The electron affinity and band gap shown below were not measured but calculated, with r2SCAN in VASP 6.6.1, for 15 films that contain aluminium.

| crystal | crystal structure | film | electron affinity (eV) | band gap (eV) |
|---|---|---|---|---|
| Al2GaIn2As5(11-20) | R3m | 8.3 Å | 3.90 | 1.5 |
| Al5AsP4(100) | Imm2 | 5.8 Å | 5.05 | 0.7 |
| ScAlIn2N4(010) | Cm | 6.8 Å | 3.38 | 1.7 |
| Al3AsP2(010) | Imm2 | 11.8 Å | 4.32 | 1.4 |
| Al2GaSb2As(100) | Imm2 | 10.7 Å | 4.20 | 0.9 |
| Al2SbP(11-20) | P3m1 | 18.4 Å | 3.83 | 1.0 |
| Al2PN(11-20) | P3m1 | 6.9 Å | 3.50 | 2.0 |
| Al2InSb3(100) | I-4m2 | 6.7 Å | 4.70 | 0.3 |
| AlN(10-10) | wurtzite | 16.3 Å | 2.55 | 3.3 |
| InAlSb2(11-20) | R3m | 9.0 Å | 3.90 | 1.1 |
| Al2InAs3(11-20) | P3m1 | 4.1 Å | 3.57 | 2.2 |
| AlAs(110) | – | 12 Å, As at the surface | 4.24 | 1.4 |
| AlGa4P5(100) | Imm2 | 5.8 Å | 4.99 | 0.7 |
| Al4Sb3As(11-20) | R3m | 10.7 Å | 4.32 | 0.9 |
| Al3GaP2N2(11-20) | P3m1 | 8.7 Å | 3.92 | 1.4 |

- Reading down the column, we find that the electron affinity is largest for Al5AsP4(100), at 5.05 eV, and smallest for AlN(10-10), at 2.55 eV.
- There is a clear inverse trend between the band gap and the electron affinity. On the whole, the crystals with a larger band gap show a smaller electron affinity.
- We should not expect the rule to hold for every pair. For Al3AsP2(010) and Al2SbP(11-20), the band gap values are 1.4 eV and 1.0 eV, so Al3AsP2(010) has the larger one, but the electron affinity values are 4.32 eV and 3.83 eV, and the electron affinity of Al3AsP2(010) is larger.
- The mean electron affinity is 3.34 eV for the 4 crystals that contain nitrogen and 4.27 eV for the crystals that remain.